Set out below are the bulk modulus, density and Debye temperature of 6 crystals of space group Pm. Every value was calculated with MACE, using MACE-MPA-0.

| crystal | bulk modulus (GPa) | density (g/cm³) | elastic Debye temperature (K) |
|---|---|---|---|
| PtIrSiGe | 191 | 13.03 | 316 |
| Ti7PdSi8 | 135 | 4.69 | 506 |
| Mg4ZnCdAs4 | 45 | 4.37 | 252 |
| Zr3HfSi3Ge | 145 | 7.12 | 468 |
| PtIr2RuSi4 | 197 | 11.32 | 381 |
| Al2GaInP2N2 | 102 | 4.20 | 402 |

There is a general tendency for the bulk modulus to be higher in those crystals whose density is higher. The tendency does not hold for PtIrSiGe and PtIr2RuSi4. Although the density of PtIrSiGe is higher (13.03 g/cm³ as against 11.32 g/cm³), its bulk modulus of 191 GPa is lower than the 197 GPa of PtIr2RuSi4.

These results do not show that all of the crystals can be made. Some of them have so far been described only on paper.